Densities of states near the Fermi level of crystals of space group Pmm2

Using GPAW 26.7.0 with local orbitals, the densities of states near the Fermi level of the 8 crystals of space group Pmm2 collected in this table were computed with PBEsol. Unlike the other columns, the mean atomic mass comes from the formula alone, not from the calculations.

```
crystal    mean atomic mass (u)  DOS within 0.2 eV of the Fermi level (states/eV per atom)
HfTiCuBi3                 152.8                                                       0.69
Cu3Ag3Sn2                  94.0                                                       0.26
SiPbC2                     64.8                                                       0.33
TaSiC2                     58.3                                                       0.34
MnPdS2                     56.4                                                       0.48
SiSnC2                     42.7                                                       0.33
GeSiC2                     31.2                                                       0.26
TiSiC2                     25.0                                                       0.39
```

Here the density of states near the Fermi level and the mean atomic mass appear to be largely unrelated. Splitting the table into the 5 crystals that contain carbon and the rest gives mean values of density of states near the Fermi level of 0.33 states/eV per atom and 0.48 states/eV per atom, respectively.